## Calculated Fermi velocity and net spin moment per atom for crystals of the CdI2 type

This report covers 6 crystals of the CdI2 type. Their Fermi velocity and net spin moment per atom were obtained from PBE calculations carried out with GPAW. Before these calculations, the structures had already been relaxed with PBEsol. The mean atomic mass is not a calculated property here. It is taken straight from the composition given by the formula.

| crystal | mean Fermi velocity (×10⁵ m/s) | mean atomic mass (u) | net moment per atom (μB) |
|---|---|---|---|
| Co2Pd | 3.9 | 74.8 | 1.24 |
| Co2Cu | 3.8 | 60.5 | 1.05 |
| Co2Ir | 3.2 | 103.4 | 1.13 |
| Ni2Pt | 2.9 | 104.2 | 0.53 |
| VFe2 | 2.7 | 54.2 | 0.60 |
| VCo2 | 2.7 | 56.3 | 0.47 |

Most crystals with a larger net spin moment per atom also show a higher Fermi velocity, but this holds as a tendency rather than a rule. Compare Co2Ir with Co2Cu. Although Co2Ir has a larger net spin moment per atom (1.13 μB versus 1.05 μB), its Fermi velocity is lower (3.2 ×10⁵ m/s versus 3.8 ×10⁵ m/s). The net spin moment per atom spans the range from 0.47 μB for VCo2 to 1.24 μB for Co2Pd.